### Films that contain iodine and their calculated ionisation energy and band gap

All values of ionisation energy and band gap in the table refer to 8 films that contain iodine and were computed with the unnamed plane-wave code at the r2SCAN level.

| crystal | crystal structure | film | ionisation energy (eV) | band gap (eV) |
|---|---|---|---|---|
| NaIO4(001) | I4_1/a | 11.4 Å | 8.675 | 2.817 |
| TlPbI3(110) | Cmcm | 13.1 Å | 6.182 | 2.692 |
| CsIBr2(11-20) | R-3m | 9.6 Å | 6.038 | 1.988 |
| Rb2SiI5Br(100) | I4mm | 3.9 Å | 5.829 | 1.355 |
| SrBiIO2(100) | Cmcm | 8.8 Å | 5.745 | 1.365 |
| BiSb2I2Br(100) | P2_1 | 8.7 Å | 5.516 | 1.307 |
| CuAgI2(11-20) | P3m1 | 10.8 Å | 5.226 | 1.738 |
| CuI(110) | zinc blende | 6.3 Å | 5.040 | 1.237 |

In general, a larger band gap goes along with a higher ionisation energy in this set. For CuAgI2(11-20) and Rb2SiI5Br(100) the tendency does not hold. With 1.738 eV, the band gap of CuAgI2(11-20) is larger than the 1.355 eV of Rb2SiI5Br(100), yet its ionisation energy, 5.226 eV, is lower than 5.829 eV. The band gap ranges from 1.237 eV for CuI(110) to 2.817 eV for NaIO4(001).